**Crystals of three elements: calculated density, Fermi velocity and density of states near the Fermi level**

We used VASP 6.6.1 with rMS-RPBEl to calculate the density, Fermi velocity and density of states near the Fermi level of 10 crystals of three elements, and the table summarizes what came out.

```
crystal,structure,density (g/cm³),mean Fermi velocity (×10⁵ m/s),DOS within 0.2 eV of the Fermi level (states/eV per atom)
CaCuO2,P4/mmm,4.6,6.80,0.176
SrCuO2,P4/mmm,5.5,6.85,0.179
HfInCu2,Heusler,10.9,7.47,0.317
YInCu2,Heusler,7.6,6.97,0.344
ScInCu2,Heusler,7.3,6.35,0.360
ZrNbN2,P4/mmm,7.7,8.41,0.443
TiAlCu2,P4/mmm,6.1,5.72,0.479
TiAlAg2,P4/mmm,7.2,5.40,0.543
TiAlPt2,P4/mmm,13.1,3.86,0.630
FeNiPt2,P4/mmm,15.7,4.14,0.659
```

The Fermi velocity and the density of states near the Fermi level broadly move in opposite directions: a higher Fermi velocity usually comes with a lower density of states near the Fermi level. ZrNbN2 and CaCuO2 go against this tendency: with a Fermi velocity of 8.41 ×10⁵ m/s, ZrNbN2 exceeds CaCuO2 (6.80 ×10⁵ m/s) in this respect, yet its density of states near the Fermi level, 0.443 states/eV per atom, is higher than that of CaCuO2, 0.176 states/eV per atom. At one end of the range sits ZrNbN2, whose Fermi velocity is 8.41 ×10⁵ m/s, and at the other end sits TiAlPt2, with 3.86 ×10⁵ m/s. Averaged over the 3 crystals that contain titanium, the Fermi velocity is 4.99 ×10⁵ m/s, whereas the remaining crystals average 6.71 ×10⁵ m/s.